## Ionisation energy and minimum direct gap in a set of films with (001) faces that contain oxygen

The following table contains calculated values: the ionisation energy and minimum direct gap of 11 films with (001) faces that contain oxygen, obtained with HSE06@PBE in GPAW 26.7.0. The calculations use structures that had previously been relaxed with PBE.

```
crystal      crystal structure    film  ionisation energy (eV)  minimum direct gap (eV)
SiO2(001)             P4_12_12   8.8 Å                    9.50                      5.5
SrMoO4(001)             I4_1/a   9.1 Å                    8.41                      5.5
LiAlO2(001)           P4_12_12   6.3 Å                    7.66                      5.5
HfO2(001)                 Pbca  10.2 Å                    8.43                      5.4
LuTaO4(001)               P2/c   7.9 Å                    7.59                      5.0
WPbO4(001)              I4_1/a   9.2 Å                    8.15                      4.8
ZrHfO4(001)               P2_1  15.8 Å                    5.77                      4.5
MoPbO4(001)             I4_1/a  12.3 Å                    8.10                      4.2
Y2HfO5(001)               Cmcm   5.4 Å                    5.26                      4.2
SrO(001)             rock salt  10.4 Å                    4.83                      3.8
TaNO(001)               P2_1/c   7.7 Å                    7.57                      3.3
```

In general, a higher ionisation energy goes together with a larger minimum direct gap. An exception is HfO2(001). Its ionisation energy of 8.43 eV exceeds the 7.66 eV of LiAlO2(001), but its minimum direct gap, 5.4 eV, is smaller than that of LiAlO2(001), 5.5 eV. LiAlO2(001) and TaNO(001) have nearly the same ionisation energy (7.66 eV and 7.57 eV) but clearly different minimum direct gaps: 5.5 eV and 3.3 eV.